This log entry collects the formation energy, longitudinal speed of sound and density of 16 crystals that contain aluminium, calculated at the MACE-MPA-0 level in MACE 0.3.16. For reference, the mean atomic mass is read off the formula rather than calculated.

```
crystal              formation energy (eV/atom)  longitudinal speed of sound (km/s)  density (g/cm³)  mean atomic mass (u)
Al2GaB3Sb6 (P3m1)                        0.2523                                4.45              5.2                    74
Al2In2SbAs2P (Pmm2)                     -0.2982                                4.66              4.5                    73
AlGa3SbAs3 (Amm2)                       -0.2989                                4.43              4.8                    73
Y3Al3NiPd2 (P-6)                        -0.7796                                4.68              5.8                    69
Mn3Al2Re (Amm2)                         -0.2618                                5.75              8.9                    67
Al5CoPd3 (Imm2)                         -0.6315                                5.42              6.6                    57
AlInAg2O4 (P-31m)                       -1.6080                                5.54              6.6                    53
Ba2AlRuO6 (Fm-3m)                       -2.3613                                6.19              6.5                    50
AlBSbP (I2_12_12_1)                      0.0017                                5.42              4.1                    48
Al3Rh (Cu3Au type)                      -0.5067                                6.32              5.3                    46
TaAlO4 (I-4m2)                          -3.0425                                6.53              6.4                    45
Al4CoRh (P4/mmm)                        -0.5602                                6.86              4.7                    45
Al2CoNi (P2_1)                          -0.5448                                6.73              5.9                    43
GdAlGa2O6 (R3)                          -2.6330                                6.29              6.5                    42
Sc5Al3N8 (P-6m2)                        -1.5608                                8.70              3.6                    26
NaAlH4 (I-4m2)                          -0.1403                                5.46              1.3                     9
```

Sc5Al3N8 has the highest longitudinal speed of sound of the set, 8.70 km/s, while the lowest longitudinal speed of sound is that of AlGa3SbAs3, 4.43 km/s. Set side by side, mean atomic mass and longitudinal speed of sound mostly run against each other, a higher mean atomic mass going with a lower longitudinal speed of sound. Not every pair follows the tendency. The mean atomic mass of Al3Rh is higher than that of NaAlH4 (46 u versus 9 u), while its longitudinal speed of sound of 6.32 km/s is higher than the 5.46 km/s of NaAlH4. Those that contain antimony, 4 in number, average a longitudinal speed of sound of 4.74 km/s. For the other crystals the mean is 6.21 km/s.